**Point defects in crystals that contain manganese: change in volume per atom, maximum atomic spin moment and distance to the site's neighbours**

Using Quantum ESPRESSO with LDA, we calculated the change in volume per atom, maximum atomic spin moment and distance to the site's neighbours of 7 point defects in crystals that contain manganese. Here are the numbers.

<table>
<tr><th>crystal</th><th>crystal structure</th><th>defect</th><th>change in volume (%)</th><th>max. spin moment of an atom (μB)</th><th>mean distance to neighbours (Å)</th></tr>
<tr><td>Mn2Al2GePb</td><td>P4mm</td><td>12.5% Mo</td><td>2.5</td><td>2.0</td><td>2.7308</td></tr>
<tr><td>MnZnS2</td><td>P4/mmm</td><td>Cu-doped, cell of 32 atoms</td><td>-0.4</td><td>3.5</td><td>2.4785</td></tr>
<tr><td>MnTe</td><td>NiAs type</td><td>As-doped, cell of 32 atoms</td><td>-0.2</td><td>2.6</td><td>2.4806</td></tr>
<tr><td>TiMnIn2O6</td><td>P-6m2</td><td>Pb-doped, cell of 30 atoms</td><td>2.2</td><td>2.8</td><td>2.4869</td></tr>
<tr><td>Na6MnTe4</td><td>P6_3mc</td><td>12.5% Sb</td><td>-1.4</td><td>3.9</td><td>2.5546</td></tr>
<tr><td>Li2MnO3</td><td>C2/m</td><td>Pt-doped, cell of 36 atoms</td><td>4.5</td><td>2.6</td><td>2.0938</td></tr>
<tr><td>Sr2MnO4</td><td>I4/mmm</td><td>Cr-doped, cell of 28 atoms</td><td>0.3</td><td>2.1</td><td>1.8831</td></tr>
</table>

On the whole, the maximum atomic spin moment goes down as the change in volume per atom goes up: where the change in volume per atom is larger, the maximum atomic spin moment is mostly smaller. The trend does not hold for Pb-doped TiMnIn2O6 and As-doped MnTe. The change in volume per atom is 2.2 % for Pb-doped TiMnIn2O6 and -0.2 % for As-doped MnTe, while the maximum atomic spin moment is 2.8 μB for Pb-doped TiMnIn2O6, which is larger than the 2.6 μB of As-doped MnTe. For the maximum atomic spin moment, the range runs from 2.0 μB for Mn2Al2GePb with 12.5% Mo up to 3.9 μB for Na6MnTe4 with 12.5% Sb.